### Computed substitution energy and distance to the site's neighbours of point defects in crystals that contain calcium

Calculations with PBE in VASP were carried out for 15 point defects in crystals that contain calcium. The table lists the resulting substitution energy and distance to the site's neighbours.

<table>
<tr><th>crystal</th><th>crystal structure</th><th>defect</th><th>substitution energy (eV)</th><th>mean distance to neighbours (Å)</th></tr>
<tr><td>Ca4Ag2PbBi</td><td>R-3m</td><td>Pd-doped, cell of 32 atoms</td><td>-0.23</td><td>3.502</td></tr>
<tr><td>Ca4AlBi</td><td>P4mm</td><td>Y-doped, cell of 24 atoms</td><td>0.56</td><td>3.371</td></tr>
<tr><td>CaPt2</td><td>cubic Laves</td><td>Hf-doped, cell of 24 atoms</td><td>1.00</td><td>3.177</td></tr>
<tr><td>Ca3Hg3As2P</td><td>P3</td><td>Ge-doped, cell of 27 atoms</td><td>0.50</td><td>3.083</td></tr>
<tr><td>CaB6</td><td>Pm-3m</td><td>Sr-doped, cell of 56 atoms</td><td>-0.27</td><td>3.062</td></tr>
<tr><td>Ca2ZrHfS6</td><td>R3</td><td>P-doped, cell of 30 atoms</td><td>2.59</td><td>2.837</td></tr>
<tr><td>CaAl2</td><td>cubic Laves</td><td>Zn-doped, cell of 24 atoms</td><td>0.21</td><td>2.816</td></tr>
<tr><td>CaRh2</td><td>cubic Laves</td><td>Pt-doped, cell of 24 atoms</td><td>-0.99</td><td>2.701</td></tr>
<tr><td>CaPd2</td><td>cubic Laves</td><td>Ni-doped, cell of 24 atoms</td><td>0.69</td><td>2.636</td></tr>
<tr><td>CaAl2Ge2</td><td>P-3m1</td><td>Ga-doped, cell of 30 atoms</td><td>0.23</td><td>2.596</td></tr>
<tr><td>BaCaTi2O6</td><td>Pmm2</td><td>Pb-doped, cell of 40 atoms</td><td>4.01</td><td>2.504</td></tr>
<tr><td>CaCuP</td><td>P6_3/mmc</td><td>Zn-doped, cell of 24 atoms</td><td>0.65</td><td>2.362</td></tr>
<tr><td>Ca2SiCO6</td><td>R32</td><td>Mg-doped, cell of 40 atoms</td><td>1.47</td><td>2.202</td></tr>
<tr><td>CaCu2O3</td><td>Pmmn</td><td>Li-doped, cell of 24 atoms</td><td>-2.12</td><td>2.083</td></tr>
<tr><td>CaN2</td><td>I4/mmm</td><td>B-doped, cell of 24 atoms</td><td>-0.11</td><td>1.303</td></tr>
</table>

The data showed no consistent trend between the distance to the site's neighbours and the substitution energy. Pb-doped BaCaTi2O6 came out with the highest substitution energy, 4.01 eV. At the other end, Li-doped CaCu2O3 gave -2.12 eV. The defects were treated as neutral. Energies were referenced to exchange of atoms with the pure elements.